Listed below are 9 crystals of three elements with their shear modulus, maximum zone-centre phonon frequency without LO shift, minimum optical phonon frequency and elastic constant C12, each worked out in UPET 0.3.1 with PET-OMAD-S.

| crystal | structure | shear modulus (GPa) | max. phonon at Γ, no LO shift (cm⁻¹) | min. optical phonon at Γ (cm⁻¹) | C12 (GPa) |
|---|---|---|---|---|---|
| HfTaC2 | P4/nmm | 169 | 656 | 102.0 | 222 |
| AlIn2N3 | P-3m1 | 115 | 591 | 114.0 | 131 |
| ScGaO3 | R3c | 77 | 636 | 166.5 | 163 |
| MgSnN2 | R3m | 56 | 660 | 122.5 | 86 |
| LaSiGe | P6_3/mmc | 30 | 308 | 72.1 | 72 |
| In5As3P2 | R3m | 27 | 319 | 32.0 | 39 |
| Zn2TeSe | R-3m | 27 | 150 | 18.2 | 42 |
| Cd5TeSe4 | I-4m2 | 14 | 190 | 29.4 | 31 |
| Hg4Te3Se | R3m | 11 | 160 | 12.9 | 35 |

The shear modulus ranges from 11 GPa for Hg4Te3Se up to 169 GPa for HfTaC2. On the whole, crystals with a higher elastic constant C12 also have a higher shear modulus, though not every pair follows this. Not all crystals follow this pattern. The elastic constant C12 is higher for ScGaO3 (163 GPa) than for AlIn2N3 (131 GPa), whereas the shear modulus of ScGaO3 (77 GPa) is lower than that of AlIn2N3 (115 GPa). The mean shear modulus is 17 GPa among the 3 crystals that contain selenium, compared with 79 GPa among the rest.